**Films that contain arsenic compared by mean nearest-neighbour distance and surface energy**

Listed below are 9 films that contain arsenic with their mean nearest-neighbour distance and surface energy, each worked out in UPET with PET-OMAD-S.

| crystal | crystal structure | film | mean nearest-neighbour distance (Å) | surface energy (J/m²) |
|---|---|---|---|---|
| AlInSbAs(11-20) | R3m | 7.8 Å | 2.6404 | 0.382 |
| InAs(11-20) | wurtzite | 8.5 Å | 2.6145 | 0.473 |
| CaPd2As2(100) | I4/mmm | 8.6 Å | 2.5755 | 0.810 |
| Ga2In3As3P2(11-20) | R3m | 8.3 Å | 2.4745 | 0.605 |
| Al2GaIn3As3P3(010) | Cm | 18.4 Å | 2.4209 | 0.733 |
| Al2AsP(11-20) | R3m | 6.0 Å | 2.3776 | 0.925 |
| GaCo2As(001) | P2_1 | 9.4 Å | 2.3192 | 1.330 |
| Ga3As2N(11-20) | P3m1 | 5.6 Å | 2.1742 | 0.444 |
| AlGaAsN(11-20) | P3m1 | 7.2 Å | 2.0051 | 0.187 |

We looked for a connection between the mean nearest-neighbour distance and the surface energy in these data, but there is no clear one. Looking down the mean nearest-neighbour distance column, the largest value belongs to AlInSbAs(11-20) (2.6404 Å) and the smallest to AlGaAsN(11-20) (2.0051 Å).